Results for zirconium-doped crystals: change in volume per atom, distance to the site's neighbours and gap between filled and empty levels

Calculated with PBEsol in VASP, the change in volume per atom, distance to the site's neighbours and gap between filled and empty levels of 9 zirconium-doped crystals are collected in the table below.

| crystal | crystal structure | defect | change in volume (%) | mean distance to neighbours (Å) | gap between filled and empty levels (eV) |
|---|---|---|---|---|---|
| Li2TiSiO5 | P4/nmm | Zr-doped, cell of 36 atoms | 1.923 | 1.9026 | 3.3 |
| BaSrTi2O6 | R3m | Zr-doped, cell of 30 atoms | 2.235 | 2.0731 | 2.0 |
| Sr2HfTiO6 | I4/m | Zr-doped, cell of 40 atoms | 0.296 | 2.0741 | 2.7 |
| MgTi2CdO6 | R3 | Zr-doped, cell of 40 atoms | 1.777 | 2.0898 | 3.2 |
| Sc2AlInO6 | R3 | Zr-doped, cell of 40 atoms | 1.137 | 2.0913 | 0.0 |
| LuYF6 | P2/m | Zr-doped, cell of 32 atoms | -1.097 | 2.2168 | 0.1 |
| Y3Sc2InN6 | P3m1 | Zr-doped, cell of 36 atoms | 0.129 | 2.2555 | 0.0 |
| Nb2AsP | Pc | Zr-doped, cell of 32 atoms | 1.040 | 2.6116 | 0.0 |
| HfSiS | P4/nmm | Zr-doped, −1% biaxial strain in the (001) plane, cell of 24 atoms | 0.244 | 2.7069 | 0.0 |

In most cases, the crystals whose gap between filled and empty levels is larger have a smaller distance to the site's neighbours. Zr-doped MgTi2CdO6 and Zr-doped BaSrTi2O6 go against this tendency. The gap between filled and empty levels of Zr-doped MgTi2CdO6 is larger (3.2 eV against 2.0 eV), but its distance to the site's neighbours is larger (2.0898 Å against 2.0731 Å). Gap between filled and empty levels averages 2.8 eV among the 4 crystals that contain titanium and 0.0 eV among the others.